# The densities of states near the Fermi level of crystals that contain oxygen

For 13 crystals that contain oxygen, we calculated the densities of states near the Fermi level with PBE, using CP2K. The results are collected in the table that follows. Before these calculations, each structure was relaxed with another method, r2SCAN. Only the mean atomic mass does not come from the calculations, since it is determined by the formula.

| crystal | structure | DOS within 0.2 eV of the Fermi level (states/eV per atom) | mean atomic mass (u) |
|---|---|---|---|
| RuBiO3 | R3c | 0.652 | 72 |
| ZrNbO4 | P-4m2 | 0.633 | 41 |
| NaSrSn2O6 | Cmmm | 0.604 | 44 |
| Sr2NbSnO6 | P4/mmm | 0.397 | 48 |
| KNb2BiO6 | Fm-3m | 0.360 | 53 |
| ZrNbGe2O6 | Amm2 | 0.351 | 43 |
| Al2TeO2 | I4/mmm | 0.299 | 43 |
| BaSrNb2O6 | P4/mmm | 0.255 | 51 |
| IrWO5 | Amm2 | 0.237 | 65 |
| NaLaHfNbO6 | F-43m | 0.220 | 53 |
| Sr2NbPbO6 | P4mm | 0.120 | 57 |
| Sr2CuO3 | Immm | 0.117 | 48 |
| Mg2ScPO2 | I4/mmm | 0.018 | 26 |

Of all the crystals in the table, RuBiO3 has the highest density of states near the Fermi level, at 0.652 states/eV per atom, and Mg2ScPO2 has the lowest, at 0.018 states/eV per atom. In this table, the mean atomic mass and the density of states near the Fermi level show no clear relation to each other.